For 13 crystals that contain tellurium, the table gives the minimum optical phonon frequency and mean nearest-neighbour distance as calculated with PBEsol+D3(BJ) in SIESTA. Mean atomic masses are taken from the formulas, not from the calculations.

```
crystal      structure  min. optical phonon at Γ (cm⁻¹)  mean nearest-neighbour distance (Å)  mean atomic mass (u)
GaCuTeS            R3m                            39.03                                2.339                  73.2
Zn2TeS          P6_3mc                            30.52                                2.391                  72.6
Zn5Te2S3         I-4m2                            29.68                                2.423                  67.8
Ga2TeSe            R3m                            47.76                                2.496                  86.5
Zn3HgTe2Se2       P3m1                            11.03                                2.549                 101.2
Zn2HgTe2Se        P3m1                            24.50                                2.569                 110.9
Cd2TeS          P6_3mc                            19.50                                2.574                  96.1
Zn2HgTe2Se       I-4m2                            16.73                                2.588                 110.9
Hg2TeS          P6_3mc                            10.32                                2.591                 140.2
Mg2HgTe2Se       I-4m2                            20.78                                2.686                  97.2
MgHgTe2          I-42d                            17.62                                2.773                 120.0
Mg5ZnTe6         P-31m                            51.05                                2.899                  79.4
Sb2Te3            R-3m                            59.12                                3.027                 125.3
```

Sb2Te3 has the largest mean nearest-neighbour distance in the table (3.027 Å), and GaCuTeS has the smallest mean nearest-neighbour distance (2.339 Å). Crystals with a higher mean atomic mass tend to have a larger mean nearest-neighbour distance.

Zn2HgTe2Se (P3m1) runs against this tendency: its mean atomic mass is higher than that of Mg5ZnTe6 (110.9 u vs. 79.4 u), but its mean nearest-neighbour distance is smaller (2.569 Å vs. 2.899 Å). In the series Zn2TeS 2.391 Å, Cd2TeS 2.574 Å, Hg2TeS 2.591 Å, one element moves down its group and the mean nearest-neighbour distance increases at each step.